**Single layers that contain selenium: work function and density of states near the Fermi level**

Here are calculated values for 8 single layers that contain selenium, covering work function and density of states near the Fermi level, obtained with rev-vdW-DF2 using VASP.

```
crystal   work function (eV)  DOS within 0.2 eV of the Fermi level (states/eV per atom)
TiSnSe3S                5.90                                                      0.197
TiSn2Se6                5.90                                                      0.254
GeSe2                   5.76                                                      0.332
NbMoSe4                 5.70                                                      0.693
NbWSe4                  5.56                                                      0.604
MnGe2Se4                5.30                                                      0.309
NbCrSe4                 5.30                                                      0.435
ReTeSe                  4.53                                                      0.696
```

As a rough rule in this table, the work function is smaller for crystals whose density of states near the Fermi level is higher, although not every pair follows it. This does not hold for NbMoSe4 and MnGe2Se4: the density of states near the Fermi level of NbMoSe4 is higher (0.693 states/eV per atom compared with 0.309 states/eV per atom), but its work function is larger, 5.70 eV against 5.30 eV.